Poisson's ratio, Debye temperature and density of crystals that contain magnesium

The values of Poisson's ratio, Debye temperature and density in this table are calculated, not measured. They come from SevenNet-0 runs in SevenNet for 12 crystals that contain magnesium.

| crystal | structure | Poisson's ratio | elastic Debye temperature (K) | density (g/cm³) |
|---|---|---|---|---|
| MgO | rock salt | 0.22 | 778.9 | 3.476 |
| MgZnSiGeO6 | R3 | 0.31 | 597.9 | 4.893 |
| MgTiO3 | C2/m | 0.31 | 559.4 | 3.343 |
| Mg2Ti3GaO8 | R-3m | 0.35 | 535.0 | 4.160 |
| NaLiMgC2O6 | R3 | 0.21 | 487.8 | 2.481 |
| Mg5SnO6 | C2/m | 0.35 | 482.9 | 4.282 |
| Rb3NaMg4F12 | Im-3m | 0.26 | 444.0 | 3.677 |
| Ca2MgSbN | P4/mmm | 0.28 | 366.2 | 3.801 |
| MgHfO3 | C2/m | 0.34 | 336.2 | 6.292 |
| MgZn2SnO4 | C2/m | 0.35 | 328.5 | 5.769 |
| CaMgGe | half-Heusler | 0.27 | 306.4 | 2.898 |
| MgCuBi | half-Heusler | 0.37 | 176.8 | 7.322 |

In this table, the density tends to be higher where the Poisson's ratio is higher. MgTiO3 and Rb3NaMg4F12 do not fit the tendency. The Poisson's ratio is 0.31 for MgTiO3 and 0.26 for Rb3NaMg4F12. The density is 3.343 g/cm³ for MgTiO3 and 3.677 g/cm³ for Rb3NaMg4F12, so the density of MgTiO3 is lower. Likewise, Mg2Ti3GaO8 has a higher Poisson's ratio than MgZnSiGeO6, at 0.35 compared with 0.31. Its density of 4.160 g/cm³ is nevertheless lower than the 4.893 g/cm³ of MgZnSiGeO6. The density ranges from 2.481 g/cm³ for NaLiMgC2O6 to 7.322 g/cm³ for MgCuBi.

Whether each of these crystals can be made is not shown by the calculations. Some are known only in theory.